Below are 12 point defects in crystals that contain gold. Their distance to the site's neighbours and change in volume per atom were calculated with PBE. The program was VASP.

| crystal | crystal structure | defect | mean distance to neighbours (Å) | change in volume (%) |
|---|---|---|---|---|
| CrAuO2 | R-3m | 25% Zn | 2.11 | -1.54 |
| AlAuO2 | R-3m | F-doped, cell of 28 atoms | 2.13 | 1.95 |
| RbAu3Se2 | P-3m1 | Sb-doped, cell of 36 atoms | 2.63 | -0.39 |
| Cu3Au | Cu3Au type | Hg-doped, cell of 32 atoms | 2.71 | 0.85 |
| NaAu2 | cubic Laves | 6.25% Pt | 2.75 | -0.79 |
| Au3Pt3Mo2 | P4mm | 16.7% Zn | 2.85 | -1.03 |
| Au2Pb | cubic Laves | Ag-doped, cell of 24 atoms | 2.86 | -0.02 |
| CuAu3 | P4/mmm | In-doped, +1.5% biaxial strain in the (001) plane, cell of 32 atoms | 2.90 | 0.67 |
| CuAuSnBi | Pmm2 | 25% Pb | 2.97 | 1.24 |
| LuAu | CsCl type | 25% Zr | 3.04 | -2.46 |
| TiAu | P4/nmm | Zr-doped, cell of 32 atoms | 3.05 | 1.19 |
| Au2Bi | cubic Laves | Ag-doped, cell of 24 atoms | 3.33 | -1.54 |

Sort the crystals by change in volume per atom. The distance to the site's neighbours then follows no clear trend.